Crystals of space group Cm and their computed mean nearest-neighbour distance and density of states near the Fermi level

The values of mean nearest-neighbour distance and density of states near the Fermi level below were calculated, not measured. They cover 7 crystals of space group Cm and were obtained with PBEsol in VASP 6.6.1. Unlike the other columns, the mean atomic mass follows from the formula and was not calculated.

```
crystal       mean nearest-neighbour distance (Å)  DOS within 0.2 eV of the Fermi level (states/eV per atom)  mean atomic mass (u)
MnFe2CoB2                                   2.106                                                      0.716                    41
AlGa3PN3                                    1.995                                                      0.025                    39
K4Sb3Br3                                    3.062                                                      0.365                    76
Ba2Sn2Te3Se3                                2.884                                                      0.176                   113
TaNb2N3                                     2.210                                                      0.088                    68
HfSi3SnC3                                   1.969                                                      0.262                    52
Ga3AsPN                                     2.137                                                      0.017                    55
```

The mean nearest-neighbour distance ranges from 1.969 Å for HfSi3SnC3 to 3.062 Å for K4Sb3Br3. On the whole, the mean nearest-neighbour distance follows the mean atomic mass upward. Ba2Sn2Te3Se3 and K4Sb3Br3 go against the tendency. The mean atomic mass is higher for Ba2Sn2Te3Se3, at 113 u against 76 u. Its mean nearest-neighbour distance is still smaller, at 2.884 Å against 3.062 Å.